Below are calculated values of the minimum direct gap, effective electron mass and effective hole mass for 6 crystals with the cubic perovskite structure. The method is GLLB-SC, and the program is GPAW 26.7.0. The structures used here come from an earlier relaxation with r2SCAN.

| crystal | minimum direct gap (eV) | electron mass (mₑ) | hole mass (mₑ) |
|---|---|---|---|
| CsPbI3 | 2.42 | 0.196 | 0.17 |
| KPbBr3 | 2.91 | 0.245 | 0.19 |
| RbPbBr3 | 2.92 | 0.248 | 0.19 |
| CsPbBr3 | 2.96 | 0.252 | 0.20 |
| CsPbCl3 | 3.59 | 0.315 | 0.24 |
| SnPbO3 | 4.64 | 0.302 | 1.04 |

The table shows a link between the two properties. A larger minimum direct gap mostly comes with a larger effective hole mass. Along CsPbCl3 3.59 eV, CsPbBr3 2.96 eV, CsPbI3 2.42 eV, one element is replaced by the next one down its group. Each step lowers the minimum direct gap. At the top of the range in minimum direct gap stands SnPbO3, with 4.64 eV. At the bottom stands CsPbI3, with 2.42 eV.